**Computed band gap and volume per atom for crystals that contain gallium**

Listed below are 11 crystals that contain gallium together with their band gap and volume per atom. These values were obtained from calculations with r2SCAN0 performed in VASP. The column for the mean atomic mass was determined by the formula of each compound, not by the calculations.

```
crystal             band gap (eV)  mean atomic mass (u)  volume per atom (Å³)
GaInAs2 (P3m1)               1.36                 83.60                25.084
GaAgTe2 (P-4m2)              1.43                108.20                30.272
AgGaS2 (P-4m2)               2.86                 60.43                21.302
YGaN2 (R-3m)                 3.59                 46.66                11.752
Mg2Al3GaO8 (R-3m)            7.78                 23.38                 9.474
GaP (zinc blende)            3.06                 50.35                19.969
GaAs (wurtzite)              2.39                 72.32                22.330
Mg2GaIn3O8 (R-3m)            4.87                 42.20                11.960
GaAgSe2 (P-4m2)              1.93                 83.88                24.544
GaInN2 (R-3m)                2.96                 53.14                10.758
GaSb (zinc blende)           1.83                 95.74                28.242
```

Crystals with a higher mean atomic mass generally had a smaller band gap. An exception to this tendency was GaSb: its mean atomic mass was higher than that of GaInAs2 (95.74 u against 83.60 u), yet its band gap was larger (1.83 eV against 1.36 eV). The band gap was largest for Mg2Al3GaO8, at 7.78 eV, and smallest for GaInAs2, at 1.36 eV.